### Crystals that contain silicon: band gaps

For 7 crystals that contain silicon, band gaps were calculated with PBE using ABINIT 10.8.3 and are tabulated below. Structures were relaxed beforehand with PBEsol. The mean atomic mass is not calculated but follows from the formula.

```
crystal     structure  band gap (eV)  mean atomic mass (u)
SiSn             P3m1          0.000                  73.4
HfTi3Si4         Pmmm          0.000                  54.3
SiO2               C2          5.748                  20.0
Co2Pt2SiGe       P3m1          0.000                 101.5
Hf2SiGeO8         I-4          4.596                  48.8
BaSiN2           Cmce          3.013                  48.4
SiO2           P3_221          5.846                  20.0
```

Where the mean atomic mass is higher, the band gap is mostly smaller. Hf2SiGeO8 is an exception: its mean atomic mass is higher than that of BaSiN2 (48.8 u against 48.4 u), yet its band gap is larger (4.596 eV against 3.013 eV). The mean band gap is 5.397 eV among the 3 crystals that contain oxygen and 0.753 eV among the others.